The values below are density of states near the Fermi level and Fermi velocity of 14 crystals that contain scandium, computed with PBE as implemented in FLEUR. The crystal structures were relaxed beforehand with a different method, PBEsol.

```
crystal,structure,DOS within 0.2 eV of the Fermi level (states/eV per atom),mean Fermi velocity (×10⁵ m/s)
ScTiGa2,Pmm2,1.11,2.36
ScCu2Pd,P4/mmm,0.84,3.05
YSc2,R-3m,1.65,2.18
ScTaZnRe,F-43m,0.64,3.34
Sc2AgAu,Heusler,0.80,4.06
ScB2,P6/mmm,0.30,6.03
ScSi,Cmcm,0.52,4.30
ScGaP2,R-3m,0.29,5.02
ScMnCoMo,P4mm,0.87,2.14
MgSc2Al,Heusler,0.66,3.10
Sc3Pb,I4/mmm,1.40,1.77
ScPd3,Cu3Au type,0.65,3.69
ScP2,P6/mmm,0.48,8.16
ScAg,CsCl type,0.84,4.44
```

Where the density of states near the Fermi level is higher, the Fermi velocity is usually lower. Compare ScAg and ScTaZnRe: the density of states near the Fermi level is 0.84 states/eV per atom for ScAg and 0.64 states/eV per atom for ScTaZnRe, yet the Fermi velocity of ScAg, 4.44 ×10⁵ m/s, is higher than that of ScTaZnRe, 3.34 ×10⁵ m/s. A further exception is ScP2, which has a higher density of states near the Fermi level than ScGaP2 (0.48 states/eV per atom against 0.29 states/eV per atom) but a higher Fermi velocity (8.16 ×10⁵ m/s against 5.02 ×10⁵ m/s).